### Calculated longitudinal speed of sound, phonon-limited resistivity at 300 K and electron mean free path at 300 K for crystals of space group Cmmm that contain molybdenum

Table of longitudinal speed of sound, phonon-limited resistivity at 300 K and electron mean free path at 300 K for 11 crystals of space group Cmmm that contain molybdenum. The calculations were done in the unnamed plane-wave code with PBEsol.

\begin{tabular}{lrrr}
\hline
crystal & longitudinal speed of sound (km/s) & resistivity from phonons at 300 K (μΩ cm) & electron mean free path at 300 K (nm) \\
\hline
NbMoSi4 & 8.30 & 15 & 12.52 \\
WMoSi4 & 7.73 & 13 & 39.51 \\
WMoSi2Ge2 & 6.80 & 18 & 27.62 \\
AlMo & 6.65 & 8 & 9.34 \\
NbMo3 & 6.33 & 5 & 16.46 \\
CuRuMo2 & 6.25 & 15 & 5.80 \\
TaNbMo4 & 5.94 & 4 & 21.26 \\
TiNbMo2 & 5.87 & 16 & 4.95 \\
TiMo & 5.77 & 17 & 3.72 \\
AgMo3 & 5.25 & 13 & 6.80 \\
Ta5Mo & 4.38 & 16 & 4.32 \\
\hline
\end{tabular}

On the whole, crystals with a higher longitudinal speed of sound also have a longer electron mean free path at 300 K, though not every pair follows this. Not every pair follows it. For AlMo the longitudinal speed of sound is 6.65 km/s and for TaNbMo4 it is 5.94 km/s, but the electron mean free path at 300 K of AlMo (9.34 nm) is shorter than that of TaNbMo4 (21.26 nm). With longitudinal speed of sound values of 5.94 km/s and 5.87 km/s, TaNbMo4 and TiNbMo2 are almost level, yet their electron mean free paths at 300 K differ clearly (21.26 nm against 4.95 nm).